Summary of density, minimum direct gap and mean nearest-neighbour distance in crystals of space group P-6m2

Using SIESTA with WC, we computed density, minimum direct gap and mean nearest-neighbour distance for 8 crystals of space group P-6m2. The values follow. Unlike the other columns, the mean atomic mass follows from the formula alone.

```
crystal    density (g/cm³)  minimum direct gap (eV)  mean nearest-neighbour distance (Å)  mean atomic mass (u)
LiO                  2.262                     2.07                                 1.81                 11.47
KCaCO3F              2.654                     4.64                                 1.77                 22.60
Sc5AlN6              3.648                     1.39                                 2.11                 27.98
SiGe                 3.850                     0.50                                 2.39                 50.36
MgZnO2               4.496                     2.05                                 2.01                 30.42
Mg2ScSe3F            4.517                     1.58                                 2.57                 49.93
AlGaIn2O6            6.156                     1.95                                 1.97                 42.23
GaInBi2O6            7.898                     1.84                                 2.11                 69.85
```

Broadly, a crystal with a larger mean nearest-neighbour distance has a smaller minimum direct gap. Compared with AlGaIn2O6, MgZnO2 has a larger mean nearest-neighbour distance (2.01 Å, 1.97 Å) and still a larger minimum direct gap (2.05 eV, 1.95 eV). Averaged over the 5 crystals that contain oxygen, the minimum direct gap is 2.51 eV. For the rest it is 1.16 eV.